# Computed density, formation energy and volume per atom for crystals of three elements

In this section I turn to 15 crystals of three elements. Their density, formation energy and volume per atom, as listed below, come from calculations with PET-OMat-S that I carried out in UPET. I have included the mean atomic mass for reference. It is taken from the formula, not computed.

| crystal | structure | density (g/cm³) | mean atomic mass (u) | formation energy (eV/atom) | volume per atom (Å³) |
|---|---|---|---|---|---|
| TaCrN2 | Pmm2 | 11.303 | 65 | -0.8151 | 9.6 |
| Hf3CN2 | Cmcm | 13.313 | 96 | -1.5901 | 12.0 |
| GaBSb2 | R3m | 5.633 | 81 | 0.2917 | 23.9 |
| Al4NiAu | Cccm | 6.371 | 61 | -0.3394 | 15.8 |
| FePtSi4 | R-3m | 6.942 | 61 | -0.4058 | 14.5 |
| HgPb3Te4 | Pm-3m | 8.134 | 167 | -0.2867 | 34.0 |
| La2AsN | P3m1 | 5.169 | 92 | -1.0728 | 29.5 |
| GaInSb2 | Pmn2_1 | 5.362 | 107 | -0.1110 | 33.1 |
| VMoN2 | P4/mmm | 7.633 | 44 | -0.5760 | 9.5 |
| SmMn2Si2 | I4/mmm | 6.518 | 63 | -0.6234 | 16.1 |
| ZnNiTe2 | P-3m1 | 7.491 | 95 | -0.0960 | 21.0 |
| NiCuMo | P3m1 | 9.264 | 73 | 0.1864 | 13.0 |
| Ta4VN5 | P-6m2 | 13.316 | 84 | -1.1720 | 10.5 |
| MgHgSe2 | I-42d | 5.522 | 96 | -0.7105 | 28.8 |
| CeZrNi4 | F-43m | 8.713 | 78 | -0.3481 | 14.8 |

The highest density in the table belongs to Ta4VN5 and the lowest to La2AsN. Looking down the table, I see that the crystals with a higher density mostly show a smaller volume per atom. A counterexample: HgPb3Te4 (density 8.134 g/cm³, volume per atom 34.0 Å³) and Al4NiAu (density 6.371 g/cm³, volume per atom 15.8 Å³). The density of HgPb3Te4 is higher, yet its volume per atom is larger. The higher density of HgPb3Te4 compared with Al4NiAu comes entirely from the mass of its atoms. Its mean atomic mass is 167 u, whereas that of Al4NiAu is 61 u, and this outweighs the larger volume per atom of HgPb3Te4. A further exception concerns Hf3CN2 and VMoN2: Hf3CN2 has the higher density (13.313 g/cm³ against 7.633 g/cm³), yet its volume per atom of 12.0 Å³ is larger than the 9.5 Å³ of VMoN2. Comparing Hf3CN2 with VMoN2, the larger volume per atom of Hf3CN2 is outweighed by its heavier atoms. With a mean atomic mass of 96 u against 44 u, Hf3CN2 ends up as the denser crystal. Averaged over the 5 crystals that contain nitrogen, the density is 10.147 g/cm³. For the remaining crystals the mean is 6.995 g/cm³.